Crystals that contain magnesium: volume per atom and bulk modulus

The table holds calculated volume per atom and bulk modulus for 11 crystals that contain magnesium. All runs used PET-OMat-S in UPET 0.3.1.

| crystal | volume per atom (Å³) | bulk modulus (GPa) |
|---|---|---|
| CsMg4P3 (P4/mmm) | 25.63 | 29.86 |
| MgZnO2 (I-42d) | 12.31 | 120.38 |
| Lu2MgC2 (P-3m1) | 15.34 | 111.68 |
| MgZnCd2Se2S2 (Fmm2) | 25.58 | 51.80 |
| MgGaB2C2 (Pmm2) | 10.87 | 109.26 |
| Mg2Zn2HgTe5 (R3m) | 32.98 | 36.27 |
| MgCdAg2 (Heusler) | 18.96 | 68.06 |
| Mg2ZnCdTe4 (Pm) | 33.70 | 35.72 |
| LuMgZn3In3 (P-4m2) | 20.79 | 49.22 |
| MgBeCd2Se4 (Pmm2) | 25.58 | 49.27 |
| Mg3ZnBe2Cd2S8 (P2) | 20.94 | 63.18 |

The volume per atom and the bulk modulus tend to move in opposite directions in this table. I note an exception in MgZnCd2Se2S2 and LuMgZn3In3. The volume per atom is 25.58 Å³ for MgZnCd2Se2S2 and 20.79 Å³ for LuMgZn3In3, and the bulk modulus is 51.80 GPa and 49.22 GPa, so the bulk modulus of MgZnCd2Se2S2 is higher. Of all entries, MgZnO2 shows the highest bulk modulus, 120.38 GPa. At the other end is CsMg4P3, with 29.86 GPa.